Calculated formation energies for crystals of space group I4/mmm

What you see in the table are the formation energies of 17 crystals of space group I4/mmm, calculated with PBEsol using VASP 6.6.1. Unlike the other columns, the mean atomic mass is fixed by the formula alone.

```
crystal,formation energy (eV/atom),mean atomic mass (u)
MoN,-0.3158,55.0
LaScSb,-0.9035,101.9
AgBi2,0.0985,175.3
V2S5,-0.3526,37.5
HgSn4S5,-0.3804,83.6
CoGe2,0.1019,68.1
ZrCo2Pt2,-0.3228,119.8
Ag5AuPt6,-0.0072,158.9
Zr2HfSe6,-1.0187,92.8
Cd4AgRh,-0.0653,110.1
NbAl2Ni,-0.1649,51.4
ScZn2Ge2,-0.2358,64.2
Ba3Sn2Te7,-0.8296,128.6
Ba3La2S6,-1.9646,80.2
BaMn2As2,-0.5972,79.4
Cs2CrCl4,-1.6180,65.7
Ta3NbC4,-0.6670,85.5
```

The formation energy is highest for CoGe2 (0.1019 eV/atom) and lowest for Ba3La2S6 (-1.9646 eV/atom). The formation energy and the mean atomic mass seem unrelated for these crystals, at least in any way the table makes clear. If we split the table, the 3 crystals that contain barium average -1.1305 eV/atom in formation energy, and the others average -0.4180 eV/atom.